**Calculated elastic constant C13, Debye temperature and maximum zone-centre phonon frequency without LO shift of crystals of space group R3m that contain nitrogen**

Each row of the table is one of 15 crystals of space group R3m that contain nitrogen. The columns give the elastic constant C13, Debye temperature and maximum zone-centre phonon frequency without LO shift. These are results of MACE-MPA-0 calculations in MACE.

\begin{tabular}{lrrr}
\hline
crystal & C13 (GPa) & elastic Debye temperature (K) & max. phonon at Γ, no LO shift (cm⁻¹) \\
\hline
LuSc3AlN5 & 87.40 & 722.27 & 670 \\
Al5AsP3N & 65.51 & 430.97 & 669 \\
Sc3AlInN5 & 91.69 & 710.64 & 647 \\
Zr2Hf2C3N & 146.10 & 622.15 & 646 \\
MgSnN2 & 70.16 & 464.89 & 633 \\
ScAlIn2N4 & 89.99 & 586.58 & 633 \\
Sc2GaIn2N5 & 84.65 & 555.19 & 570 \\
HfTi2Nb2N5 & 227.11 & 583.02 & 544 \\
HfTi2Ta2N5 & 238.26 & 442.05 & 534 \\
Ga5AsP3N & 47.66 & 340.04 & 533 \\
Hf4TiCN4 & 171.09 & 524.17 & 524 \\
In4SbP2N & 47.99 & 216.26 & 516 \\
In5P4N & 45.90 & 278.74 & 510 \\
Zr2HfNb2N5 & 227.85 & 512.66 & 483 \\
ZrVSiN & 112.74 & 360.62 & 328 \\
\hline
\end{tabular}

The highest Debye temperature in the table belongs to LuSc3AlN5, at 722.27 K. The lowest belongs to In4SbP2N, at 216.26 K. As a rule, a higher Debye temperature goes with a higher maximum zone-centre phonon frequency without LO shift in this table. The tendency does not hold for HfTi2Nb2N5 and Al5AsP3N. The Debye temperature of HfTi2Nb2N5 is 583.02 K, that of Al5AsP3N is 430.97 K. The maximum zone-centre phonon frequency without LO shift of HfTi2Nb2N5 is 544 cm⁻¹, that of Al5AsP3N is 669 cm⁻¹, so it is lower for HfTi2Nb2N5.